# The minimum optical phonon frequency, elastic constant C11 and Poisson's ratio of crystals of space group I4/mcm

The values in the table were not taken from experiment but calculated with PBEsol in Quantum ESPRESSO 7.5: they gave the minimum optical phonon frequency, elastic constant C11 and Poisson's ratio of 11 crystals of space group I4/mcm.

\begin{tabular}{lrrr}
\hline
crystal & min. optical phonon at Γ (cm⁻¹) & C11 (GPa) & Poisson's ratio \\
\hline
Ti2Fe & 134.04 & 189.65 & 0.4281 \\
Sc2Fe & -54.39 & 140.20 & 0.3907 \\
PdSi2 & 77.80 & 271.98 & 0.3890 \\
CsHF2 & 49.09 & 30.95 & 0.3305 \\
KClF4 & 60.29 & 26.88 & 0.3246 \\
Al2Cu & 146.08 & 185.96 & 0.3213 \\
KHF2 & 102.99 & 52.36 & 0.2800 \\
NaHF2 & 98.16 & 79.42 & 0.2753 \\
BaZrO3 & 19.53 & 268.03 & 0.2735 \\
KHBr2 & 36.95 & 27.07 & 0.2698 \\
KHCl2 & 56.83 & 31.10 & 0.2689 \\
\hline
\end{tabular}

Sorting the crystals by elastic constant C11 left their minimum optical phonon frequency values in no recognisable order. Along the series KHF2 102.99 cm⁻¹, KHCl2 56.83 cm⁻¹, KHBr2 36.95 cm⁻¹, where one element moved down its group, the minimum optical phonon frequency dropped steadily. At one end of the range stood Al2Cu, with a minimum optical phonon frequency of 146.08 cm⁻¹, the highest minimum optical phonon frequency in the table. At the other end stood Sc2Fe, with -54.39 cm⁻¹.

A negative number in the phonon table did not mean a frequency below zero. It stood for an imaginary frequency, which told us that this form of the structure was not stable.